**Computed bulk modulus, mean nearest-neighbour distance and density for a set of crystals of space group P4/mmm**

The following table collects bulk modulus, mean nearest-neighbour distance and density for 8 crystals of space group P4/mmm. These are calculated values, obtained with r2SCAN+D3(BJ) using the unnamed plane-wave code. The mean atomic mass in the table is not a result of the calculations. It follows directly from the formula.

```
crystal,bulk modulus (GPa),mean atomic mass (u),mean nearest-neighbour distance (Å),density (g/cm³)
AuPt,220.6,196.03,2.809,20.26
SrCaSbI,31.8,94.09,3.182,4.41
TaNbC2,333.3,74.47,2.222,11.17
SrZrTeO2,94.5,67.69,2.461,5.34
TiNbAsC,194.3,56.93,2.386,6.74
TiNbPC,212.6,45.94,2.337,5.83
TiNbCN,309.1,41.70,2.161,6.71
Sc2CN,188.0,28.98,2.281,4.04
```

The mean nearest-neighbour distance ranges from 2.161 Å for TiNbCN to 3.182 Å for SrCaSbI. Crystals with a larger mean nearest-neighbour distance tend to have a higher mean atomic mass as well. An exception is TiNbAsC. Its mean nearest-neighbour distance (2.386 Å) is larger than that of TaNbC2 (2.222 Å), while its mean atomic mass (56.93 u) is lower than that of TaNbC2 (74.47 u).